# Computed band gaps of crystals that contain strontium

The values of band gaps below were calculated, not measured. They cover 14 crystals that contain strontium and were obtained with LDA (VWN) in FLEUR MaX-R8.1. These calculations start from structures already relaxed with PBEsol. No calculation was needed for the mean atomic mass. The formula gives it.

| crystal | structure | mean atomic mass (u) | band gap (eV) |
|---|---|---|---|
| BaSrBi6 | P4/mmm | 184.85 | 0.00 |
| SrAl4 | I4/mmm | 39.11 | 0.00 |
| BaSrBiSb5 | P4/mmm | 130.34 | 0.00 |
| Sr2TiNbO6 | P4/mmm | 41.20 | 0.00 |
| SrCdCuPd | F-43m | 92.50 | 0.00 |
| SrLi | CsCl type | 47.28 | 0.00 |
| SrAu2O4 | I4_1/a | 77.94 | 1.59 |
| Ba4Sr2H3N3 | C2/m | 64.13 | 1.65 |
| Sr2TeSe | P4/mmm | 95.45 | 1.71 |
| SrCaO2 | Pnma | 39.92 | 3.08 |
| SrCd3F8 | Pm-3m | 48.07 | 3.26 |
| SrHfO3 | Imma | 62.82 | 3.93 |
| BaSrF4 | P4/mmm | 50.16 | 6.31 |
| SrF2 | fluorite | 41.87 | 6.65 |

SrLi and SrCd3F8 have nearly the same mean atomic mass, 47.28 u and 48.07 u. Their band gap differs clearly: 0.00 eV against 3.26 eV. No clear pattern links the mean atomic mass to the band gap in this set. Averaged over the 3 crystals that contain fluorine, the band gap is 5.41 eV. The remaining crystals give 1.09 eV.

Measured band gaps are usually larger than those from LDA (VWN).